## Lattice parameter a and density for a set of crystals of space group I4/mmm that contain silicon

For 20 crystals of space group I4/mmm that contain silicon, lattice parameter a and density were computed with VASP at the LAK level and are collected below. Unlike the other columns, the mean atomic mass comes from the formula alone.

```
crystal     a (Å)  mean atomic mass (u)  density (g/cm³)
SrAu2Si2    4.489                107.55             8.73
LaPd2Si2    4.344                 81.58             7.15
LaRu2Si2    4.265                 79.44             7.20
CaPd2Si2    4.237                 61.82             5.75
YRu2Si2     4.198                 69.44             6.84
LuRu2Si2    4.171                 86.66             8.76
YPd2Si2     4.163                 71.58             6.80
YNi2Si2     3.980                 52.49             5.75
Pt2Si       3.979                139.41            14.59
Ni2Ir3Si10  3.952                 64.99             7.45
LuFe2Si2    3.936                 68.57             7.86
ZrFe2Si2    3.877                 51.82             6.20
Co3Ni2Si10  3.792                 38.34             4.96
Co2Ni3Si10  3.791                 38.32             4.93
Ni2Mo3Si10  3.552                 45.74             5.19
TaSi2       3.286                 79.04             8.91
WSi2        3.219                 80.00             9.85
MoSi2       3.218                 50.71             6.22
TiSi2       3.174                 34.68             4.06
VSi2        3.133                 35.70             4.67
```

- The data show a tendency for mean atomic mass to be higher where density is higher.
- This does not hold for Ni2Ir3Si10 and YPd2Si2: Ni2Ir3Si10 has the higher density (7.45 g/cm³ against 6.80 g/cm³), but its mean atomic mass is lower (64.99 u against 71.58 u).
- Because density is mean atomic mass over volume per atom, the larger volume per atom of YPd2Si2 (17.491 Å³, against 14.487 Å³ for Ni2Ir3Si10) makes it less dense than Ni2Ir3Si10, even though its atoms are heavier.
- Likewise, LuFe2Si2 shows a higher density than LaPd2Si2 (7.86 g/cm³ versus 7.15 g/cm³), while its mean atomic mass (68.57 u) is lower than that of LaPd2Si2 (81.58 u).
- The lower density of LaPd2Si2 compared with LuFe2Si2, despite heavier atoms, follows from the room its atoms occupy: the volume per atom is 18.953 Å³ against 14.492 Å³. Density is mean atomic mass divided by volume per atom.